Calculated volume per atom and density across crystals of two elements

For 17 crystals of two elements, the table gives the volume per atom and density that SIESTA yields at the optB88-vdW level.

```
crystal               volume per atom (Å³)  density (g/cm³)
Cu7W (Fm-3m)                          12.5             10.4
Si5C3 (P-43m)                         13.1              2.8
SiO2 (P6_222)                         14.0              2.4
Ta2O5 (Cmmm)                          14.0              7.5
TiSi2 (Fddd)                          14.5              4.0
Ge5C3 (P-43m)                         15.2              5.4
ZrZn2 (cubic Laves)                   16.4              7.5
Ta2Mo3 (R-3m)                         16.7             12.9
BeSe (zinc blende)                    17.4              4.2
HfZn (CsCl type)                      17.6             11.5
In2Co (I4/mcm)                        19.3              8.3
Mg2Si (antifluorite)                  21.7              2.0
Si3Sn (Fmm2)                          25.8              3.3
Mg3Sb2 (C2/m)                         26.9              3.9
LaIn (CsCl type)                      31.0              6.8
SbBr3 (C2/m)                          34.1              4.4
Sr3As2 (Immm)                         39.7              3.5
```

At 12.9 g/cm³, the density of Ta2Mo3 exceeds that of every other crystal here, and at 2.0 g/cm³, the density of Mg2Si falls below all the rest. We find no clear link between the volume per atom and the density in this set.

The density in g/cm³ is 1.6605 times the mean atomic mass in u divided by the volume per atom in Å³. Averaged over the 5 crystals that contain silicon, the density comes to 2.9 g/cm³, against 7.2 g/cm³ for the rest. Compare BeSe and HfZn: the volume per atom is almost equal (17.4 Å³, 17.6 Å³), whereas the density differs clearly (4.2 g/cm³, 11.5 g/cm³).